Calculated values of effective hole mass, minimum direct gap and density for crystals that contain silver

Calculations with r2SCAN in GPAW supply the effective hole mass, minimum direct gap and density of 9 crystals that contain silver, and the table collects the results.

```
crystal,structure,hole mass (mₑ),minimum direct gap (eV),density (g/cm³)
Na2AgI3,P-3m1,1.0,3.1,4.6
KAgBr2,P-3m1,1.2,2.9,4.4
Li3AgSe2,R-3m,0.6,2.0,4.5
AlAgTe2,I-42d,0.3,1.7,5.3
Ag3SBr,R32,1.2,1.4,6.3
YAgTeS,Pmm2,0.6,0.9,5.7
GaAgTe2,I-42d,0.2,0.7,5.9
InAgTeS,I2_12_12_1,0.2,0.7,5.5
LiAgS,half-Heusler,0.3,0.7,4.6
```

A general trend links the two properties, in that a larger minimum direct gap usually comes with a larger effective hole mass. Li3AgSe2 and Ag3SBr run against this tendency. Li3AgSe2 has the larger minimum direct gap (2.0 eV against 1.4 eV), while its effective hole mass of 0.6 mₑ is smaller than the 1.2 mₑ of Ag3SBr.